**The formation energy, maximum zone-centre phonon frequency without LO shift, minimum optical phonon frequency and volume per atom of crystals of space group R-3c**

Calculations with SevenNet-l3i5, performed in SevenNet, provide the formation energy, maximum zone-centre phonon frequency without LO shift, minimum optical phonon frequency and volume per atom of 11 crystals of space group R-3c, which are shown in the table.

| crystal | formation energy (eV/atom) | max. phonon at Γ, no LO shift (cm⁻¹) | min. optical phonon at Γ (cm⁻¹) | volume per atom (Å³) |
|---|---|---|---|---|
| Al2O3 | -3.019 | 716 | 285.9 | 8.75 |
| AgPO3 | -0.701 | 519 | -445.2 | 9.40 |
| ScAlO3 | -3.169 | 722 | -207.5 | 9.70 |
| Ga2O3 | -1.819 | 642 | 137.8 | 10.07 |
| AlInO3 | -2.190 | 697 | -151.1 | 10.26 |
| ScInO3 | -2.415 | 603 | -160.5 | 12.76 |
| In2O3 | -1.563 | 570 | 117.0 | 13.27 |
| ZnHgF3 | -1.754 | 455 | -31.2 | 13.87 |
| LaAgO3 | -1.670 | 484 | -68.4 | 13.98 |
| KBiO3 | -1.086 | 600 | 42.8 | 15.50 |
| GaInSe3 | -0.306 | 221 | -79.9 | 25.11 |

Of all the entries, ScAlO3 shows the lowest formation energy and GaInSe3 the highest, with values of -3.169 eV/atom and -0.306 eV/atom respectively. Crystals with a higher formation energy tend to have a lower maximum zone-centre phonon frequency without LO shift, although the relation is not strict. A case that does not fit is that of KBiO3 and ZnHgF3. The formation energy is -1.086 eV/atom for KBiO3 and -1.754 eV/atom for ZnHgF3, and the maximum zone-centre phonon frequency without LO shift is 600 cm⁻¹ and 455 cm⁻¹, so the crystal with the higher formation energy here has the higher maximum zone-centre phonon frequency without LO shift. If the table is divided into the 3 crystals that contain aluminium and the others, the mean formation energy of the two groups is -2.793 eV/atom and -1.414 eV/atom respectively. A clear trend appears in the series Al2O3 -3.019 eV/atom, Ga2O3 -1.819 eV/atom, In2O3 -1.563 eV/atom. Here a single element moves down its group, and the formation energy becomes larger each time. In the table of phonon frequencies, a negative value stands for an imaginary frequency. An imaginary frequency means that the structure is not stable in this form.